### Computed work function and density of states near the Fermi level for a set of films that contain oxygen

Listed below are the work function and density of states near the Fermi level of 15 films that contain oxygen, as calculated using r2SCAN and the VASP 6.6.1 code. Structural relaxation had been carried out beforehand using PBEsol.

| crystal | crystal structure | film | work function (eV) | DOS within 0.2 eV of the Fermi level (states/eV per atom) |
|---|---|---|---|---|
| La2BiO2(101) | I4/mmm | 11.6 Å | 1.5 | 0.12 |
| Ca2CuCl2O2(100) | I4/mmm | 7.7 Å | 5.0 | 0.26 |
| WMoO5(010) | Amm2 | 9.3 Å | 4.0 | 0.30 |
| TiCoO3(0001) | R-3 | 4.6 Å | 5.5 | 0.42 |
| TaNbW2O8(010) | Cmm2 | 7.0 Å | 5.0 | 0.45 |
| NaMoO2(11-20) | R-3m | 4.2 Å | 2.2 | 0.54 |
| Ir3Ru3S2O10(010) | – | 10 Å, S at the surface | 5.5 | 0.55 |
| Ag3O4(010) | – | 9 Å, O at the surface | 6.2 | 0.58 |
| VRuO4(010) | P2_1/c | 9.5 Å | 5.6 | 0.60 |
| CoPdO2(11-20) | R-3m | 4.2 Å | 4.7 | 0.61 |
| HfWO4(010) | Cmmm | 6.9 Å | 3.7 | 0.64 |
| CuO(101) | – | 8 Å, O at the surface | 5.5 | 0.68 |
| NbO(110) | Pm-3m | 4.0 Å | 3.1 | 0.77 |
| VAlO3(0001) | R-3 | 4.5 Å | 3.5 | 0.86 |
| Ti4CO(110) | – | 7 Å, Ti at the surface | 3.3 | 1.10 |

The work function is largest for Ag3O4(010) (6.2 eV) and smallest for La2BiO2(101) (1.5 eV). In the present data, the work function gives no reliable indication of the density of states near the Fermi level.